## Computed effective electron mass, formation energy and lattice parameter c for a set of crystals of space group R32 that contain oxygen

We calculated the effective electron mass, formation energy and lattice parameter c of 16 crystals of space group R32 that contain oxygen with PBE, using GPAW 26.7.0, and the results are collected in the following table.

\begin{tabular}{lrrr}
\hline
crystal & electron mass (mₑ) & formation energy (eV/atom) & c (Å) \\
\hline
BaSc2HfO6 & 0.5 & -3.14 & 14.232 \\
BaSc2TiO6 & 1.1 & -3.02 & 14.646 \\
SrTiAl2O6 & 1.4 & -2.75 & 13.138 \\
CdSnO3 & 0.1 & -1.38 & 14.575 \\
BaSnO3 & 0.3 & -1.95 & 14.770 \\
ZnSiO3 & 0.3 & -1.97 & 12.923 \\
MgHfAl2O6 & 0.5 & -2.90 & 12.631 \\
ZnSnO3 & 0.2 & -1.49 & 14.378 \\
YAl2InO6 & 0.3 & -2.70 & 12.907 \\
SrAl2SnO6 & 0.2 & -2.38 & 13.218 \\
AlInO3 & 0.3 & -2.16 & 13.773 \\
CaHfAl2O6 & 0.7 & -3.00 & 12.686 \\
BaZrAl2O6 & 0.9 & -2.82 & 13.316 \\
MgSiO3 & 0.4 & -2.55 & 12.938 \\
ScCrO3 & 1.8 & -2.70 & 14.132 \\
LaAl2BiO6 & 0.3 & -2.63 & 13.164 \\
\hline
\end{tabular}

- In general, a higher formation energy is accompanied by a smaller effective electron mass.
- Not all crystals follow this pattern. The formation energy is higher for ScCrO3 (-2.70 eV/atom) than for BaSc2HfO6 (-3.14 eV/atom), whereas the effective electron mass of ScCrO3 (1.8 mₑ) is larger than that of BaSc2HfO6 (0.5 mₑ).
- The trend is also broken by SrTiAl2O6 relative to CaHfAl2O6: despite a higher formation energy (-2.75 eV/atom versus -3.00 eV/atom), SrTiAl2O6 shows an effective electron mass of 1.4 mₑ, which is larger than the 0.7 mₑ of CaHfAl2O6.
- Among the crystals considered, ScCrO3 has the largest effective electron mass (1.8 mₑ) and CdSnO3 the smallest (0.1 mₑ).